The table lists mean nearest-neighbour distance, formation energy and density for 7 crystals of space group F-43m, calculated with PBE in Quantum ESPRESSO. The mean atomic mass is fixed by the formula and is not a result of the runs.

| crystal | mean nearest-neighbour distance (Å) | formation energy (eV/atom) | mean atomic mass (u) | density (g/cm³) |
|---|---|---|---|---|
| NbNiCu2 | 2.578 | 0.00 | 69.67 | 8.8 |
| AlCoNiCu | 2.478 | -0.16 | 52.04 | 7.4 |
| CaHg5 | 3.229 | -0.16 | 173.84 | 10.7 |
| TaFeGePbO6 | 2.114 | -1.53 | 61.26 | 8.4 |
| CaZrSnPbO6 | 2.230 | -2.23 | 55.32 | 6.5 |
| RbSrLaMoO6 | 2.202 | -2.46 | 50.39 | 5.2 |
| ZnAl4CdO8 | 1.960 | -2.48 | 29.55 | 4.7 |

Crystals with a larger mean nearest-neighbour distance mostly have a higher formation energy, with some exceptions. One exception: the mean nearest-neighbour distance of CaHg5 is larger than that of NbNiCu2, 3.229 Å against 2.578 Å, yet its formation energy, -0.16 eV/atom, is lower than 0.00 eV/atom. Of all entries, CaHg5 has the largest mean nearest-neighbour distance, 3.229 Å, and ZnAl4CdO8 the smallest mean nearest-neighbour distance, 1.960 Å.